**Table of formation energy, maximum zone-centre phonon frequency without LO shift and minimum optical phonon frequency for crystals of space group Cmcm**

Below are calculated values of the formation energy, maximum zone-centre phonon frequency without LO shift and minimum optical phonon frequency for 14 crystals of space group Cmcm. The method is MACE-MPA-0, and the program is MACE.

\begin{tabular}{lrrr}
\hline
crystal & formation energy (eV/atom) & max. phonon at Γ, no LO shift (cm⁻¹) & min. optical phonon at Γ (cm⁻¹) \\
\hline
LaTi2NbO7 & -3.03 & 610.1 & -132.1 \\
Y3ReO8 & -2.98 & 815.9 & -75.4 \\
CaTi2PbO6 & -2.85 & 767.2 & -169.5 \\
CaSO4 & -2.38 & 1073.8 & 67.4 \\
CaPdS2O & -1.07 & 498.6 & -80.2 \\
Al2CoNi & -0.62 & 347.6 & 130.5 \\
RbInSe & -0.49 & 119.0 & -57.6 \\
Fe2NiB3 & -0.31 & 696.8 & 145.5 \\
NiP & -0.20 & 256.2 & 90.8 \\
ZrCu2 & -0.07 & 176.9 & 57.6 \\
Nb3Mo & -0.05 & 229.7 & 156.0 \\
Fe2CoRh & -0.03 & 274.5 & 117.6 \\
CoCu3 & 0.11 & 239.9 & 109.7 \\
Ti2V & 0.11 & 219.3 & 12.7 \\
\hline
\end{tabular}

Crystals with a higher formation energy mostly have a lower maximum zone-centre phonon frequency without LO shift. There are exceptions. The tendency fails for Fe2CoRh and RbInSe. Of the two, Fe2CoRh has the higher formation energy, with -0.03 eV/atom against -0.49 eV/atom. But the maximum zone-centre phonon frequency without LO shift of Fe2CoRh is higher: 274.5 cm⁻¹ against 119.0 cm⁻¹.

The tendency also fails for CaSO4 and LaTi2NbO7. Of the two, CaSO4 has the higher formation energy, -2.38 eV/atom against -3.03 eV/atom. Even so, its maximum zone-centre phonon frequency without LO shift of 1073.8 cm⁻¹ is higher than the value of 610.1 cm⁻¹ for LaTi2NbO7. The 5 crystals that contain oxygen have a mean formation energy of -2.46 eV/atom. For the others, the mean is -0.17 eV/atom. Imaginary phonon frequencies are written here with a negative sign. Their presence means that this form of the structure is not stable.